## Table of effective electron mass and minimum direct gap for crystals that contain yttrium

The table lists the effective electron mass and minimum direct gap of 10 crystals that contain yttrium, calculated with AM05 in VASP. All crystal structures had previously been relaxed using PBEsol.

| crystal | structure | electron mass (mₑ) | minimum direct gap (eV) |
|---|---|---|---|
| YAlGa2P4 | Pm | 0.12 | 1.14 |
| Y3Ga2InN6 | P3m1 | 0.20 | 1.03 |
| YSc2InN4 | P2/m | 0.26 | 0.69 |
| YTlO3 | R32 | 0.27 | 1.41 |
| YInO3 | R32 | 0.33 | 2.87 |
| YGaO3 | R32 | 0.37 | 3.43 |
| YAlO3 | cubic perovskite | 0.45 | 3.42 |
| LaYAl2O6 | I-42m | 0.64 | 3.64 |
| YAlO3 | R-3c | 1.06 | 5.11 |
| LaYAl2O6 | R32 | 1.30 | 4.62 |

Among these crystals, the minimum direct gap is largest for YAlO3 (R-3c) (5.11 eV) and smallest for YSc2InN4 (0.69 eV). Most crystals with a larger minimum direct gap also show a larger effective electron mass. YAlGa2P4 has a larger minimum direct gap than YSc2InN4, 1.14 eV against 0.69 eV. Its effective electron mass is nevertheless smaller, 0.12 mₑ against 0.26 mₑ. The 7 crystals that contain oxygen have a mean minimum direct gap of 3.50 eV. The others have a mean minimum direct gap of 0.95 eV. The minimum direct gap drops steadily along YGaO3 3.43 eV, YInO3 2.87 eV, YTlO3 1.41 eV, where one element moves down its group.